I run PBE calculations in VASP 6.6.1 for 9 point defects in crystals that contain zinc, and the table shows the resulting density of states near the Fermi level and distance to the site's neighbours.

| crystal | crystal structure | defect | DOS within 0.4 eV of the Fermi level (states/eV per atom) | mean distance to neighbours (Å) |
|---|---|---|---|---|
| Ti2ZnPd | P4mm | In-doped, cell of 32 atoms | 0.7 | 2.9609 |
| ZnPt6Sn | P4/mmm | Ga-doped, cell of 32 atoms | 0.6 | 2.8069 |
| CaZnCd | Ima2 | 25% Au | 0.6 | 3.0937 |
| ZnAl3 | Cu3Au type | Cu-doped, cell of 32 atoms | 0.4 | 2.7925 |
| SrZnPdSi2 | I-4m2 | In-doped, cell of 25 atoms | 0.3 | 2.6699 |
| ZnAl4Cu | I422 | Ag-doped, cell of 24 atoms | 0.3 | 2.7089 |
| ZnAu | CsCl type | Al-doped, cell of 32 atoms | 0.2 | 2.7223 |
| ZrZn4As2P2 | P4/mmm | 25% Ge | 0.2 | 2.6227 |
| ZnBe4Pd | F-43m | Ni-doped, cell of 24 atoms | 0.2 | 2.5410 |

I see a tendency for the density of states near the Fermi level to be higher in crystals whose distance to the site's neighbours is larger. Against this tendency, Al-doped ZnAu has a larger distance to the site's neighbours than In-doped SrZnPdSi2 (2.7223 Å against 2.6699 Å) and yet a lower density of states near the Fermi level (0.2 states/eV per atom against 0.3 states/eV per atom). CaZnCd with 25% Au has the largest distance to the site's neighbours in the table, 3.0937 Å, and Ni-doped ZnBe4Pd the smallest, 2.5410 Å.